The table lists elastic constant C13 and volume per atom for 7 crystals that contain germanium. All values were calculated with PET-OMAD-S in UPET 0.3.1.

| crystal | structure | C13 (GPa) | volume per atom (Å³) |
|---|---|---|---|
| CsGeBr3 | R3m | 8.2 | 33.526 |
| Ca2TiGeP4 | I-4 | 33.3 | 22.435 |
| TaSi5Ge6 | P-4m2 | 63.9 | 21.777 |
| Zn2GeSnP4 | I-4 | 56.9 | 20.972 |
| Ge7C | P3m1 | 39.9 | 19.914 |
| Pt2Ge | I4/mmm | 149.9 | 16.407 |
| HfGeN2 | P4/mmm | 124.5 | 11.455 |

Sorting by elastic constant C13 gives a rough picture of the volume per atom. Crystals with a higher elastic constant C13 mostly have a smaller volume per atom. Compare TaSi5Ge6 with Ge7C. The elastic constant C13 is 63.9 GPa for TaSi5Ge6 and 39.9 GPa for Ge7C, so it is higher for TaSi5Ge6. The volume per atom is 21.777 Å³ for TaSi5Ge6 and 19.914 Å³ for Ge7C, which is larger for TaSi5Ge6. The volume per atom is largest for CsGeBr3 (33.526 Å³) and smallest for HfGeN2 (11.455 Å³).